## Table of densities of states near the Fermi level: crystals of three elements

This table holds calculated densities of states near the Fermi level for 9 crystals of three elements. The method was r2SCAN+rVV10, and the program was VASP. Mean atomic mass needs no calculation and is derived from the formula.

| crystal | DOS within 0.2 eV of the Fermi level (states/eV per atom) | mean atomic mass (u) |
|---|---|---|
| TlAuO2 (R-3m) | 0.276 | 108 |
| TiMoSe4 (P-3m1) | 0.309 | 77 |
| SnTeS (P-6m2) | 0.379 | 93 |
| TiTeO (P3m1) | 0.466 | 64 |
| NiAg2Sn (Heusler) | 0.473 | 98 |
| TiBrO (Pmmn) | 0.537 | 48 |
| ReSnS4 (P2/m) | 0.623 | 72 |
| V2NiS4 (C2/m) | 0.665 | 41 |
| Sc2Al3Fe (R-3m) | 0.802 | 38 |

- Of all entries, Sc2Al3Fe has the highest density of states near the Fermi level (0.802 states/eV per atom) and TlAuO2 the lowest (0.276 states/eV per atom).
- Broadly, mean atomic mass falls as density of states near the Fermi level rises.
- The tendency fails for NiAg2Sn and TiMoSe4: density of states near the Fermi level 0.473 states/eV per atom against 0.309 states/eV per atom, mean atomic mass 98 u against 77 u. The crystal with the higher density of states near the Fermi level, NiAg2Sn, has the higher mean atomic mass.
- TiTeO and NiAg2Sn match in density of states near the Fermi level (0.466 states/eV per atom against 0.473 states/eV per atom) but not in mean atomic mass (64 u against 98 u).